**Crystals that contain oxygen: volume per atom and band gap**

We have now calculated the volume per atom and band gap for 8 crystals that contain oxygen, using r2SCAN+D3(BJ)-ATM+SOC in the unnamed plane-wave code, and the results are collected in the table.

```
crystal,structure,volume per atom (Å³),band gap (eV)
LaAlO3,cubic perovskite,10.8,4.0
LuVO4,I4_1/amd,12.7,3.3
LaCuO2,R-3m,18.0,2.7
KCuO,I4/mmm,19.2,1.6
ZnO,zinc blende,11.7,1.1
MoSO,P4/nmm,13.9,0.0
InIrO4,I4_1md,11.7,0.0
GaIrO4,I4_1md,10.2,0.0
```

Across these crystals, the volume per atom does not follow the band gap in any obvious direction.